Computed density, mean nearest-neighbour distance and band gap for a set of crystals that contain oxygen

Calculations with r2SCAN+D3(BJ) in the unnamed plane-wave code give the density, mean nearest-neighbour distance and band gap of the 8 crystals that contain oxygen listed below. The column of mean atomic masses is derived from the formulas rather than computed.

```json
[
  {"crystal": "SiO2", "structure": "P6_3/mmc", "density (g/cm³)": 1.98, "mean nearest-neighbour distance (Å)": 1.6004, "band gap (eV)": 6.06, "mean atomic mass (u)": 20.03},
  {"crystal": "LiHO", "structure": "P4/nmm", "density (g/cm³)": 1.59, "mean nearest-neighbour distance (Å)": 1.2851, "band gap (eV)": 5.04, "mean atomic mass (u)": 7.98},
  {"crystal": "MgSi2SnO7", "structure": "C2", "density (g/cm³)": 4.21, "mean nearest-neighbour distance (Å)": 1.6964, "band gap (eV)": 4.45, "mean atomic mass (u)": 28.29},
  {"crystal": "LaAlO3", "structure": "Imma", "density (g/cm³)": 6.58, "mean nearest-neighbour distance (Å)": 2.0162, "band gap (eV)": 4.24, "mean atomic mass (u)": 42.78},
  {"crystal": "BaO2", "structure": "I4/mmm", "density (g/cm³)": 5.71, "mean nearest-neighbour distance (Å)": 1.8774, "band gap (eV)": 2.69, "mean atomic mass (u)": 56.44},
  {"crystal": "SrZrSO2", "structure": "P4/mmm", "density (g/cm³)": 4.58, "mean nearest-neighbour distance (Å)": 2.3421, "band gap (eV)": 2.40, "mean atomic mass (u)": 48.58},
  {"crystal": "MgBi2O6", "structure": "C2/m", "density (g/cm³)": 7.38, "mean nearest-neighbour distance (Å)": 2.0124, "band gap (eV)": 0.45, "mean atomic mass (u)": 59.81},
  {"crystal": "GaInCuO4", "structure": "R3m", "density (g/cm³)": 6.47, "mean nearest-neighbour distance (Å)": 1.9551, "band gap (eV)": 0.00, "mean atomic mass (u)": 44.58}
]
```

Of all entries, SrZrSO2 shows the largest mean nearest-neighbour distance and LiHO the smallest mean nearest-neighbour distance. Crystals with a larger mean nearest-neighbour distance mostly have a higher density as well. Compare SrZrSO2 with MgBi2O6: a larger mean nearest-neighbour distance for SrZrSO2 (2.3421 Å against 2.0124 Å) comes with a lower density (4.58 g/cm³ against 7.38 g/cm³).